Crystals that contain gallium: effective electron mass and band gap

The table below lists the effective electron mass and band gap of 11 crystals that contain gallium, all of which were calculated with rSCAN in VASP 6.6.1. The geometries were not relaxed as part of these calculations, but had been relaxed beforehand with PBE.

```
crystal,structure,electron mass (mₑ),band gap (eV)
GaInBi2O6,R3,0.97,3.5
Sc2AlGaO6,Cm,0.60,3.3
GaIn2BiO6,R3,0.56,2.0
AlGaCu2O4,P-3m1,0.54,1.5
GaInCu2O4,P-3m1,0.46,0.7
Lu2GaInO6,P-6m2,0.36,2.6
Al2GaInO6,Cm,0.31,3.2
ScGaN2,P3m1,0.22,2.5
YGaN2,P3m1,0.15,1.2
GaIn2BN4,Cm,0.12,0.6
GaInN2,P3m1,0.07,0.5
```

The effective electron mass and the band gap appear to be linked, since a larger effective electron mass generally comes with a larger band gap in this set. Not all crystals fit this pattern, as the case of GaIn2BiO6 and Al2GaInO6 shows: the effective electron mass of GaIn2BiO6 is larger (0.56 mₑ against 0.31 mₑ), while its band gap is smaller (2.0 eV against 3.2 eV). The two ends of the range of effective electron mass are GaInBi2O6, with the largest effective electron mass of 0.97 mₑ, and GaInN2, with the smallest effective electron mass of 0.07 mₑ. A mean effective electron mass of 0.54 mₑ is found for the 7 crystals that contain oxygen, against 0.14 mₑ for all the others. However, such calculations say nothing about whether all of these crystals can be made, and some exist only as theoretical structures.